Calculated maximum atomic spin moment and density of states near the Fermi level for 9 point defects in crystals that contain nickel are tabulated here. Method: PBEsol, program: FLEUR MaX-R8.1. Relaxation was done separately, with PBE, ahead of these calculations.

<table>
<tr><th>crystal</th><th>crystal structure</th><th>defect</th><th>max. spin moment of an atom (μB)</th><th>DOS within 0.4 eV of the Fermi level (states/eV per atom)</th></tr>
<tr><td>NiSi</td><td>Pnma</td><td>25% Fe</td><td>0.5</td><td>0.32</td></tr>
<tr><td>Al2CoNi</td><td>P4/mmm</td><td>25% Au</td><td>0.6</td><td>0.49</td></tr>
<tr><td>Ni</td><td>fcc</td><td>Pd-doped, cell of 27 atoms</td><td>0.7</td><td>1.55</td></tr>
<tr><td>NiPd</td><td>R-3m</td><td>25% Cd</td><td>0.8</td><td>1.36</td></tr>
<tr><td>AlCo2Ni</td><td>I4/mmm</td><td>20% Cd</td><td>1.5</td><td>1.17</td></tr>
<tr><td>Ni3Ag3Sn2</td><td>P-4m2</td><td>16.7% Fe</td><td>2.4</td><td>0.60</td></tr>
<tr><td>Mn2Co3Ni3</td><td>P-4m2</td><td>16.7% Zn</td><td>3.0</td><td>1.29</td></tr>
<tr><td>Al2Ni3Pt3</td><td>Pmmm</td><td>25% Fe, +2.4% biaxial strain in the (001) plane</td><td>3.1</td><td>0.76</td></tr>
<tr><td>Fe2Ni2PdPt3</td><td>Cmmm</td><td>16.7% Au</td><td>3.2</td><td>0.96</td></tr>
</table>

Knowing the density of states near the Fermi level of a crystal here says little about its maximum atomic spin moment. The maximum atomic spin moment ranges from 0.5 μB for NiSi with 25% Fe to 3.2 μB for Fe2Ni2PdPt3 with 16.7% Au.